### Crystals of space group Cm and their calculated band gap, formation energy and volume per atom

The following table summarises the band gap, formation energy and volume per atom of 9 crystals of space group Cm, each calculated with PBEsol as implemented in VASP 6.6.1.

| crystal | band gap (eV) | formation energy (eV/atom) | volume per atom (Å³) |
|---|---|---|---|
| MgZnSiO4 | 2.34 | −2.331 | 11.2 |
| Ba2SrTi3O9 | 2.09 | −3.239 | 12.5 |
| AlGa4InP6 | 1.24 | −0.378 | 21.0 |
| Y4Sc2GaInN8 | 0.71 | −1.384 | 12.8 |
| Al3Cu3Ru4 | 0.00 | −0.132 | 13.0 |
| FeCo2NiB2 | 0.00 | −0.303 | 8.5 |
| TaMo3CN | 0.00 | −0.357 | 12.4 |
| Al3Ga3Bi2N4 | 0.00 | −0.381 | 15.5 |
| Al3Ga2InP2N4 | 0.00 | −0.513 | 14.4 |

Looking down the table, one sees that the formation energy mostly runs opposite to the band gap: crystals with a larger band gap usually have a lower formation energy. The trend does not hold for AlGa4InP6 and Al3Ga2InP2N4. Although AlGa4InP6 has the larger band gap of the two (1.24 eV against 0.00 eV), its formation energy is higher than that of Al3Ga2InP2N4 (−0.378 eV/atom against −0.513 eV/atom).

The 4 crystals that contain aluminium have a mean formation energy of −0.351 eV/atom, compared with −1.523 eV/atom for the remaining crystals. Of all entries, Al3Cu3Ru4 shows the highest formation energy, at −0.132 eV/atom, while Ba2SrTi3O9 shows the lowest formation energy, at −3.239 eV/atom.

The band gaps from PBEsol are, as a rule, smaller than measured band gaps. It should be kept in mind that such calculations cannot tell whether every one of these crystals can actually be made. Some are known only on paper.